For this exercise I calculated the net spin moment per atom and band gap on the k-point mesh of 8 crystals of four elements with r2SCAN, running VASP, and collected the results in the table below. All calculations start from structures relaxed with another method, PBE+U. Zero stands for any gap under 0.1 eV. Unlike the other columns, the mean atomic mass needs no calculation beyond the formula.

```
crystal,structure,net moment per atom (μB),gap on the k-point mesh (eV),mean atomic mass (u)
TiCrAg2O4,Imma,0.00,0.0,47.45
KLa2VO6,C2/m,0.00,2.5,46.39
SrLaFe4O7,C2,0.00,0.2,43.22
NaMnCuO2,Pnma,0.05,0.0,34.69
Ni3AsO4F3,R3,0.00,2.3,33.82
SrFe2P2O8,R-3,0.61,0.2,29.94
Be3Fe8CoO16,P-4m2,1.31,0.0,28.17
LiFe5O4F8,Cmmm,0.28,1.1,27.90
```

Averaged over the 4 crystals that contain iron, the net spin moment per atom is 0.55 μB, against 0.01 μB for the rest. On the whole, mean atomic mass falls as net spin moment per atom rises in this table, though not in every case. Not every pair fits. The mean atomic mass of NaMnCuO2 is higher than that of Ni3AsO4F3 (34.69 u against 33.82 u), although the net spin moment per atom of NaMnCuO2 is larger (0.05 μB against 0.00 μB).